The data cover 10 crystals that contain carbon. For each one the table gives the formation energy and elastic constant C13. We calculated them with SevenNet-0, using SevenNet 0.13.0.

```json
[
  {"crystal": "CuSeCN", "structure": "P6_3mc", "formation energy (eV/atom)": 0.1833, "C13 (GPa)": 29.8},
  {"crystal": "AlIn3C2O2", "structure": "P3m1", "formation energy (eV/atom)": -0.2774, "C13 (GPa)": 82.6},
  {"crystal": "Zr2SeC", "structure": "P6_3/mmc", "formation energy (eV/atom)": -1.2082, "C13 (GPa)": 94.9},
  {"crystal": "SiC", "structure": "P3m1", "formation energy (eV/atom)": -0.2794, "C13 (GPa)": 94.9},
  {"crystal": "Hf2PC", "structure": "R3m", "formation energy (eV/atom)": -0.5642, "C13 (GPa)": 97.0},
  {"crystal": "TiMoC", "structure": "I-4m2", "formation energy (eV/atom)": -0.6371, "C13 (GPa)": 108.0},
  {"crystal": "Zr4HfC2O3", "structure": "R-3m", "formation energy (eV/atom)": -1.8611, "C13 (GPa)": 149.5},
  {"crystal": "TaNbC", "structure": "R3m", "formation energy (eV/atom)": -0.5732, "C13 (GPa)": 188.0},
  {"crystal": "Nb6CN2", "structure": "P312", "formation energy (eV/atom)": -0.7433, "C13 (GPa)": 226.6},
  {"crystal": "Ta4CN", "structure": "P31m", "formation energy (eV/atom)": -0.7523, "C13 (GPa)": 230.6}
]
```

- Sorting by elastic constant C13 roughly reverses the order by formation energy. Crystals with a higher elastic constant C13 mostly have a lower formation energy.
- The trend does not hold for TaNbC and Zr2SeC. Elastic constant C13: 188.0 GPa for TaNbC, 94.9 GPa for Zr2SeC. Formation energy: -0.5732 eV/atom for TaNbC, -1.2082 eV/atom for Zr2SeC. So TaNbC has the higher elastic constant C13, but its formation energy is higher.
- Nb6CN2 and Zr4HfC2O3 also break the trend. Elastic constant C13: 226.6 GPa for Nb6CN2, 149.5 GPa for Zr4HfC2O3. Formation energy: -0.7433 eV/atom for Nb6CN2, -1.8611 eV/atom for Zr4HfC2O3. So Nb6CN2 has the higher elastic constant C13 but the higher formation energy.
- Among these crystals, the formation energy of CuSeCN is highest, at 0.1833 eV/atom. The formation energy of Zr4HfC2O3 is lowest, at -1.8611 eV/atom.

Some of these crystals exist only on paper. The calculations do not show which ones can be made.